**Crystals that contain tellurium: band gap and volume per atom**

This covers 9 crystals that contain tellurium. For each one the table gives band gap and volume per atom, calculated with optPBE-vdW in VASP 6.6.1.

```json
[
  {"crystal": "Te2C (P4_2/mnm)", "band gap (eV)": 0.9, "volume per atom (Å³)": 39.059},
  {"crystal": "SrCa2Te3 (Immm)", "band gap (eV)": 1.7, "volume per atom (Å³)": 34.575},
  {"crystal": "SrCa2Te3 (C2/c)", "band gap (eV)": 1.7, "volume per atom (Å³)": 34.563},
  {"crystal": "GeBi2Te4 (R-3m)", "band gap (eV)": 0.7, "volume per atom (Å³)": 34.148},
  {"crystal": "MgZnTe2 (P3m1)", "band gap (eV)": 1.2, "volume per atom (Å³)": 32.261},
  {"crystal": "Cu2SiTe3 (Imm2)", "band gap (eV)": 0.0, "volume per atom (Å³)": 27.295},
  {"crystal": "W4Te5S3 (Cm)", "band gap (eV)": 0.8, "volume per atom (Å³)": 24.065},
  {"crystal": "TiMoTe2S2 (P-6m2)", "band gap (eV)": 0.0, "volume per atom (Å³)": 22.843},
  {"crystal": "Te3C4N5 (P-1)", "band gap (eV)": 0.0, "volume per atom (Å³)": 17.350}
]
```

There is a rough trend. A larger volume per atom mostly comes with a larger band gap. Te2C and SrCa2Te3 (C2/c) go against this. Te2C has the larger volume per atom of the two (39.059 Å³ against 34.563 Å³), but its band gap is smaller: 0.9 eV against 1.7 eV. Compare SrCa2Te3 (C2/c) and GeBi2Te4. Their volumes per atom are close, 34.563 Å³ and 34.148 Å³. Their band gaps, 1.7 eV and 0.7 eV, are clearly apart.